Computed lattice parameters a across crystals with the cubic perovskite structure that contain selenium

Below are 14 crystals with the cubic perovskite structure that contain selenium with their lattice parameters a, as calculated using VASP with PBE. Mean atomic masses were derived from the formulas, not obtained from the calculations.

```
crystal  a (Å)  mean atomic mass (u)
MnCrSe3   4.76                 68.77
PtRuSe3   4.79                106.61
FeBiSe3   4.80                100.35
MgWSe3    4.81                 89.01
WMoSe3    4.83                103.34
PdWSe3    4.92                105.43
MgReSe3   4.95                 89.49
CrPtSe3   4.98                 96.80
SmAuSe3   5.06                116.85
KTaSe3    5.11                 91.39
ZrHfSe3   5.11                101.33
GaTlSe3   5.11                102.20
NaHgSe3   5.34                 92.10
BaCaSe3   5.90                 82.86
```

There is no evident trend linking lattice parameter a to mean atomic mass in the data below. Of all entries, BaCaSe3 has the largest lattice parameter a at 5.90 Å, while MnCrSe3 has the smallest at 4.76 Å.